## Calculated density of states near the Fermi level and net spin moment per atom of crystals that contain aluminium

Each of the 9 crystals that contain aluminium in the table has its density of states near the Fermi level and net spin moment per atom from a calculation with LAK, run in VASP 6.6.1. All calculations start from structures that had been relaxed with PBE.

| crystal | structure | DOS within 0.2 eV of the Fermi level (states/eV per atom) | net moment per atom (μB) |
|---|---|---|---|
| Sm2TiAlO6 | R-3 | 0.858 | 1.1 |
| VAl3N | Pm-3m | 0.694 | 0.2 |
| Al2Co2Ag | I4/mmm | 0.525 | 0.6 |
| AlCo2Cu | P3m1 | 0.515 | 0.9 |
| AlNi6Ru | P4/mmm | 0.466 | 0.8 |
| Y2TiAlO6 | Fm-3m | 0.404 | 0.1 |
| Al2CoPt | P4/mmm | 0.294 | 0.2 |
| La2AlNiO6 | P4/mmm | 0.163 | 0.1 |
| Al2CuHgO4 | P-6m2 | 0.143 | 0.0 |

As a rule, though not without exceptions, a higher density of states near the Fermi level goes with a larger net spin moment per atom in this table. VAl3N and AlNi6Ru go against the tendency. With 0.694 states/eV per atom against 0.466 states/eV per atom, the density of states near the Fermi level of VAl3N is higher, while its net spin moment per atom, 0.2 μB, is smaller than that of AlNi6Ru, 0.8 μB. Of all entries, Sm2TiAlO6 shows the highest density of states near the Fermi level and Al2CuHgO4 the lowest density of states near the Fermi level.